## Calculated values of effective hole mass, effective electron mass and lattice parameter a for a set of crystals of space group I-4 that contain sulfur

Here you will find 8 crystals of space group I-4 that contain sulfur together with their effective hole mass, effective electron mass and lattice parameter a. Every value comes from an HSE06 calculation run in the unnamed plane-wave code.

| crystal | hole mass (mₑ) | electron mass (mₑ) | a (Å) |
|---|---|---|---|
| CdCuAgSiS4 | 0.58 | 0.223 | 5.5491 |
| AlGaS5 | 0.92 | 0.595 | 6.9605 |
| CdAgAuSiS4 | 0.86 | 0.199 | 5.5750 |
| Li2GaInS4 | 0.69 | 0.330 | 5.6380 |
| K2GaInS4 | 0.85 | 0.348 | 7.0258 |
| Na2GaInS4 | 0.71 | 0.297 | 6.3415 |
| GaAg2BS4 | 0.81 | 0.222 | 5.6171 |
| LiCdAgSiS4 | 1.08 | 0.272 | 5.5135 |

- There is a general trend in the table for the lattice parameter a to be larger where the effective electron mass is larger.
- The trend does not hold for LiCdAgSiS4 and CdAgAuSiS4. LiCdAgSiS4 has a larger effective electron mass than CdAgAuSiS4 (0.272 mₑ and 0.199 mₑ). Its lattice parameter a of 5.5135 Å is still smaller than the 5.5750 Å of CdAgAuSiS4.
- Take Li2GaInS4 5.6380 Å, Na2GaInS4 6.3415 Å, K2GaInS4 7.0258 Å: a single element moves down its group from one entry to the next, and the lattice parameter a goes up every time.
- The largest lattice parameter a in this set belongs to K2GaInS4 (7.0258 Å). The smallest belongs to LiCdAgSiS4 (5.5135 Å).
- The mean lattice parameter a is 5.5637 Å for the 4 crystals that contain silver and 6.4915 Å for all the others.